# Calculated density and lattice parameter a of crystals with the fluorite structure

For 9 crystals with the fluorite structure, the density and lattice parameter a were calculated with LDA using VASP 6.6.1, and the results are given below. The mean atomic mass is not a calculated result but follows directly from the chemical formula.

```
crystal,density (g/cm³),mean atomic mass (u),a (Å)
PtSe2,10.0,117.7,6.165
MgI2,4.7,92.7,7.329
HfO2,11.3,70.2,4.980
CeO2,7.4,57.4,5.362
SrCl2,3.3,52.8,6.810
CdF2,6.7,50.1,5.311
CoSi2,5.2,38.4,5.277
CrO2,5.7,28.0,4.608
TiH2,4.0,16.6,4.349
```

The lattice parameter a ranges from 4.349 Å for TiH2 to 7.329 Å for MgI2. Crystals with a larger lattice parameter a tend to have a higher mean atomic mass as well. An exception to this tendency is SrCl2: its lattice parameter a is larger than that of HfO2 (6.810 Å against 4.980 Å), yet its mean atomic mass is lower (52.8 u against 70.2 u). The 3 crystals that contain oxygen have a mean lattice parameter a of 4.983 Å, the remaining ones a mean of 5.873 Å.